## Table of bulk modulus and longitudinal speed of sound for crystals that contain antimony

The bulk modulus and longitudinal speed of sound of 17 crystals that contain antimony were calculated with PBEsol, using the unnamed code, and are collected in the table.

| crystal | structure | bulk modulus (GPa) | longitudinal speed of sound (km/s) |
|---|---|---|---|
| Li2YSbTe2Se2 | P2/m | 37.94 | 3.616 |
| Cu3SbTe4 | I-42m | 57.61 | 3.617 |
| Gd4BiSbO4 | P4/mmm | 72.65 | 3.764 |
| AlIn3Sb3As | R3m | 46.80 | 3.783 |
| GaIn3Sb2As2 | P-4m2 | 50.26 | 3.787 |
| AlGaIn2Sb4 | P-4m2 | 46.05 | 3.807 |
| Ga3InSb2P2 | Cm | 61.40 | 4.585 |
| FeSbI | Pmn2_1 | 84.93 | 4.586 |
| PtSbAs | P2_13 | 136.38 | 4.688 |
| Ba2AgSbO6 | I4/m | 110.89 | 4.842 |
| Sc4Pd3PtSb4 | P-43m | 114.38 | 4.852 |
| Al2In2SbAsP2 | Pmm2 | 64.49 | 4.923 |
| BaSrAgSbO6 | I-4 | 116.40 | 5.013 |
| MnCo2Sb | Heusler | 179.84 | 5.486 |
| Al6SbAs5 | P3m1 | 68.09 | 5.550 |
| Zr3TiCo4Sb4 | P-43m | 150.96 | 5.690 |
| Al6SbAs3P2 | P3m1 | 72.11 | 5.965 |

The bulk modulus ranges from 37.94 GPa for Li2YSbTe2Se2 to 179.84 GPa for MnCo2Sb. The longitudinal speed of sound and the bulk modulus tend to rise together. The tendency does not hold for Al6SbAs5 and PtSbAs. Although Al6SbAs5 has the higher longitudinal speed of sound of the two (5.550 km/s, 4.688 km/s), its bulk modulus of 68.09 GPa is lower than the 136.38 GPa of PtSbAs. For the 5 crystals that contain indium, the mean bulk modulus is 53.80 GPa. The remaining crystals give 100.18 GPa. A similar longitudinal speed of sound need not mean a similar bulk modulus: MnCo2Sb and Al6SbAs5 have longitudinal speeds of sound of 5.486 km/s and 5.550 km/s but bulk moduli of 179.84 GPa and 68.09 GPa.